Here are 19 films with (10-11) faces, and for each one we've got the electron affinity and ionisation energy, computed with PBE using GPAW.

```
crystal	crystal structure	film	electron affinity (eV)	ionisation energy (eV)
K3P(10-11)	P6_3/mmc	8.9 Å	2.13	2.15
C(10-11)	P6_3/mmc	8.7 Å, H-capped	0.85	3.28
BaCd2As2(10-11)	P-3m1	7.1 Å	2.98	3.65
BaCd2Sb2(10-11)	P-3m1	7.5 Å	3.11	3.78
CaZn2Sb2(10-11)	P-3m1	13.8 Å	3.64	3.99
CaAl2Ge2(10-11)	P-3m1	6.5 Å	4.11	4.20
Ge(10-11)	P6_3/mmc	17.1 Å, H-capped	3.96	4.29
Si(10-11)	R-3	10.5 Å, H-capped	3.91	4.38
Te(10-11)	P3_121	9.5 Å	4.38	4.47
CaZn2As2(10-11)	P-3m1	9.7 Å	3.88	4.66
MgSiO3(10-11)	R-3	7.9 Å	2.39	5.51
Sc2O3(10-11)	R-3c	8.9 Å	2.17	5.72
B6P(10-11)	R-3m	9.5 Å	5.53	5.76
NaSbO3(10-11)	R-3	9.0 Å	4.37	6.26
In2S3(10-11)	R-3c	11.0 Å	5.44	6.32
Al2O3(10-11)	R-3c	7.9 Å	3.68	7.32
GeO2(10-11)	P3_221	10.5 Å	6.62	7.59
In2O3(10-11)	R-3c	6.9 Å	6.20	7.85
TiO2(10-11)	P3_121	7.8 Å	4.50	7.87
```

GeO2(10-11) has the largest electron affinity here, 6.62 eV. At the other end is C(10-11), with 0.85 eV. There's a general trend here: the higher the ionisation energy, the larger the electron affinity, more or less. It doesn't hold for Sc2O3(10-11) compared with CaAl2Ge2(10-11). Its ionisation energy is higher (5.72 eV against 4.20 eV), yet its electron affinity, at 2.17 eV, is smaller than that of CaAl2Ge2(10-11), at 4.11 eV. If you only looked at ionisation energy, you'd call Sc2O3(10-11) (5.72 eV) and B6P(10-11) (5.76 eV) alike. Their electron affinity of 2.17 eV and 5.53 eV says otherwise.